Here is a table of 10 zirconium vacancies with their maximum shift of a host atom and outward shift of the neighbours, all calculated with PBEsol in the unnamed plane-wave code.

```
crystal     crystal structure                                                                 defect  max. shift of a host atom (Å)  mean outward shift of neighbours (Å)
ZrMo2                I4_1/amd  Zr vacancy, −0.8% biaxial strain in the (001) plane, cell of 23 atoms                          0.029                                   0.0
ZrHfTi2N2                Cmmm                                           Zr vacancy, cell of 23 atoms                          0.079                                   0.0
Zr2CN                  P4/mmm                     Zr vacancy (next to 4 C and 2 N), cell of 31 atoms                          0.108                                   0.1
Zr4O                      R-3                            Zr vacancy (14-fold site), cell of 29 atoms                          0.150                                   0.1
Zr6ZnSb2                P-62m                            Zr vacancy (11-fold site), cell of 26 atoms                          0.170                                   0.0
Zr3C2                    R-3c                                           Zr vacancy, cell of 29 atoms                          0.207                                   0.2
ZrTiGe2O8                Immm                                           Zr vacancy, cell of 47 atoms                          0.230                                   0.0
ZrHfO4                  P-4m2                                           Zr vacancy, cell of 23 atoms                          0.305                                   0.1
ZrHf2MoPb2               Immm                                           Zr vacancy, cell of 35 atoms                          0.314                                  -0.1
ZrTiO4                   P2/c                                           Zr vacancy, cell of 35 atoms                          1.340                                   0.3
```

Of all the entries, the Zr vacancy in ZrTiO4 comes out with the largest maximum shift of a host atom (1.340 Å) and the Zr vacancy in ZrMo2 with the smallest (0.029 Å). For these crystals, knowing the outward shift of the neighbours does not help much in guessing the maximum shift of a host atom. The 3 crystals that contain titanium have a mean maximum shift of a host atom of 0.550 Å, while the rest average 0.183 Å.